For 6 crystals that contain oxygen I calculated the Poisson's ratio and volume per atom with revPBE+D3(BJ), running the calculations in CP2K. The results are in the table that follows. The mean atomic mass is given by the formula and does not depend on the calculations.

| crystal | structure | mean atomic mass (u) | Poisson's ratio | volume per atom (Å³) |
|---|---|---|---|---|
| AgIO4 | I-42m | 49.79 | 0.41 | 16.636 |
| ZnO | wurtzite | 40.69 | 0.37 | 12.184 |
| AlInO3 | R32 | 37.96 | 0.30 | 10.720 |
| MgCdO2 | P4/mmm | 42.18 | 0.28 | 11.801 |
| Mg2GeSnO6 | R3 | 33.59 | 0.26 | 10.745 |
| MgO | rock salt | 20.15 | 0.16 | 9.421 |

I find the highest Poisson's ratio for AgIO4, 0.41, and the lowest for MgO, 0.16. A higher Poisson's ratio usually goes with a larger volume per atom here. AlInO3 and MgCdO2 go against this: with 0.30 against 0.28, AlInO3 has the higher Poisson's ratio, while its volume per atom (10.720 Å³) is smaller than that of MgCdO2 (11.801 Å³).